The table lists the volume per atom and density of 16 crystals of space group I4/mmm, calculated with PBE in the unnamed plane-wave code. Mean atomic mass comes from the formula, not from the calculations.

```
crystal    volume per atom (Å³)  mean atomic mass (u)  density (g/cm³)
HgRu2Ge2                  16.93                   110            10.75
Sn2Pb                     29.34                   148             8.39
Yb                        35.63                   173             8.06
Mo3Si4                    13.90                    57             6.83
YNb2                      22.37                    92             6.80
Si3Bi2Te2                 29.24                   108             6.14
Zr2Ti3C5                  11.44                    39             5.61
Ti2NbC3                   12.86                    37             4.84
Ti6Ge                     18.11                    51             4.71
SrZr2O3                   18.73                    53             4.70
TiB3                       8.37                    20             3.98
Al2BN3                     7.61                    18             3.88
TiH2                       7.19                    17             3.84
MgZrH4                     9.44                    20             3.51
Rb2Si2B                   26.98                    48             2.93
CaB3                      11.96                    18             2.52
```

The highest density belongs to HgRu2Ge2, the lowest to CaB3. As a rule, a higher density goes with a higher mean atomic mass in this table. One exception: TiB3 has a higher density than Rb2Si2B (3.98 g/cm³ against 2.93 g/cm³), while its mean atomic mass is lower (20 u against 48 u). Since density is mean atomic mass over volume per atom, Rb2Si2B is less dense than TiB3 when its larger volume per atom (26.98 Å³ against 8.37 Å³) outweighs its heavier atoms, which is the case here. The 4 crystals that contain boron have a mean density of 3.33 g/cm³, the others one of 6.18 g/cm³.